Values of formation energy and band gap for 14 crystals that contain magnesium follow. They were calculated with PBE in SIESTA. The mean atomic mass is not calculated but follows from the formula.

| crystal | structure | formation energy (eV/atom) | band gap (eV) | mean atomic mass (u) |
|---|---|---|---|---|
| MgHfO3 | C2/m | −3.14 | 4.214 | 50 |
| SrMgO4 | P2_1/c | −1.81 | 2.425 | 29 |
| MgNb2SnO8 | Amm2 | −2.20 | 1.858 | 38 |
| Mg14SiSb | Amm2 | 0.00 | 0.000 | 31 |
| Li3Mg5 | Im-3m | −0.06 | 0.000 | 18 |
| Mg2CdBi2 | P-3m1 | −0.06 | 0.000 | 116 |
| Li4Mg8Ga3Ag | Pm-3m | −0.21 | 0.000 | 34 |
| MgVP2 | P6_3/mmc | −0.52 | 0.000 | 34 |
| MgCd3 | P6_3/mmc | −0.08 | 0.000 | 90 |
| SrMg2 | cubic Laves | −0.15 | 0.000 | 45 |
| MgCu4S5 | R3m | −0.40 | 0.000 | 44 |
| MgZnGe2O4 | Cmmm | −1.30 | 0.000 | 37 |
| Mg5Hg | P2/m | −0.11 | 0.000 | 54 |
| BaCaLiMgZn2 | Pm | −0.11 | 0.000 | 57 |

Of all entries, Mg14SiSb has the highest formation energy and MgHfO3 the lowest formation energy, at 0.00 eV/atom and −3.14 eV/atom. As the formation energy rises, the band gap mostly falls. Compared with MgNb2SnO8, SrMgO4 has the higher formation energy (−1.81 eV/atom against −2.20 eV/atom), yet its band gap of 2.425 eV is larger than the 1.858 eV of MgNb2SnO8. For the 4 crystals that contain oxygen, the formation energy averages −2.11 eV/atom. The remaining crystals average −0.17 eV/atom.